# Volume per atom and density computed for a set of crystals of three elements

For this entry we calculated the volume per atom and density of 9 crystals of three elements, using PBE as implemented in VASP. No calculation is needed for the mean atomic mass: it follows from the chemical formula.

| crystal | structure | volume per atom (Å³) | mean atomic mass (u) | density (g/cm³) |
|---|---|---|---|---|
| CuOsB3 | R-3c | 9.87 | 57.24 | 9.63 |
| Ga4Bi3N | P-43m | 26.83 | 114.98 | 7.12 |
| TbBe2H2 | P6/mmm | 9.97 | 35.79 | 5.96 |
| CaCu3C2 | P4/mmm | 12.83 | 42.46 | 5.50 |
| Li2Ge4N | P4/mmm | 16.34 | 45.49 | 4.62 |
| Cs3Bi2Br9 | P-3m1 | 42.20 | 109.70 | 4.32 |
| Li2ZnO2 | P4/mbm | 9.24 | 22.25 | 4.00 |
| ScAl3N4 | P4/mmm | 10.34 | 22.74 | 3.65 |
| TiClF | P4/nmm | 21.82 | 34.10 | 2.60 |

If you sort by density, you will see the mean atomic mass climb along with it for most of the crystals, though not for every one. For TbBe2H2 and Cs3Bi2Br9 the rule breaks down. The density is 5.96 g/cm³ for TbBe2H2 and 4.32 g/cm³ for Cs3Bi2Br9, while the mean atomic mass is 35.79 u for TbBe2H2 and 109.70 u for Cs3Bi2Br9, so the mean atomic mass of TbBe2H2 is lower.

For Cs3Bi2Br9 the atoms are heavier than for TbBe2H2, yet Cs3Bi2Br9 is less dense. The reason is that they take up more room, 42.20 Å³ per atom compared with 9.97 Å³, and density is mean atomic mass over volume per atom. Of all the entries, CuOsB3 has the highest density, at 9.63 g/cm³, and TiClF has the lowest, at 2.60 g/cm³.